Point defects in crystals that contain selenium: calculated substitution energy and distance to the site's neighbours

For 14 point defects in crystals that contain selenium I calculated the substitution energy and distance to the site's neighbours with PET-OMAD-S+D3(BJ), running the calculations in UPET. The results are in the table that follows.

```
crystal     crystal structure                                                                 defect  substitution energy (eV)  mean distance to neighbours (Å)
BiSbTe2Se                 R3m                                             Pb-doped, cell of 35 atoms                     -0.35                            3.047
WSeS                    P-6m2                                             Mo-doped, cell of 24 atoms                     -0.23                            2.398
InCuSe2                 I-42d                                             Ag-doped, cell of 40 atoms                      0.24                            2.557
Cu2ZnSnSe4                I-4                                             Ga-doped, cell of 32 atoms                      0.32                            2.435
ZnCd3Se4                P-43m                                             Ga-doped, cell of 32 atoms                      0.41                            2.423
WMoSeS3                    Pm                                             Br-doped, cell of 24 atoms                      0.41                            2.554
W4SeS7                   P3m1                                              P-doped, cell of 48 atoms                      0.73                            2.437
Sb4Te3Se3                 P-1                                              P-doped, cell of 30 atoms                      0.92                            2.828
WMoSe4                  P-6m2                                             As-doped, cell of 24 atoms                      1.06                            2.549
WTeSe                   P-6m2                                              I-doped, cell of 24 atoms                      1.17                            2.728
Cd2TeSe                   R3m                                             Sb-doped, cell of 28 atoms                      1.47                            2.689
W4Se5S3                  P3m1                                              N-doped, cell of 36 atoms                      1.58                            2.024
HfSe2               CdI2 type  As-doped, −0.75% biaxial strain in the (0001) plane, cell of 27 atoms                      1.87                            2.631
Zn6Se5S                    Cm                                             As-doped, cell of 24 atoms                      1.91                            2.352
```

In this table I see no clear relation between the distance to the site's neighbours and the substitution energy. I treat the defects as neutral and give their energies for exchange of atoms with the pure elements.